We calculate the density, Poisson's ratio and transverse speed of sound of 8 crystals of space group R3 with SevenNet-l3i5, using SevenNet 0.13.0, and collect the results in the table below.

```
crystal     density (g/cm³)  Poisson's ratio  transverse speed of sound (km/s)
ScAlO3                3.744            0.265                             4.882
YAlGa2O6              5.381            0.320                             3.523
MgZn3Cd2O6            5.420            0.372                             2.382
NaLiTaNbO6            5.598            0.274                             2.904
AlGa3O6               5.677            0.300                             4.079
Hg6Se5S               7.462            0.375                             1.256
Fe4Co3                8.191            0.384                             2.819
Os4Si3Ge             13.637            0.338                             2.082
```

Most crystals that have a higher transverse speed of sound show a lower density. Compare AlGa3O6 with MgZn3Cd2O6: AlGa3O6 has the higher transverse speed of sound, 4.079 km/s against 2.382 km/s, while its density of 5.677 g/cm³ is higher than the 5.420 g/cm³ of MgZn3Cd2O6. The 5 crystals that contain oxygen have a mean density of 5.164 g/cm³, the others one of 9.763 g/cm³. For density, the values run between 3.744 g/cm³ for ScAlO3 and 13.637 g/cm³ for Os4Si3Ge.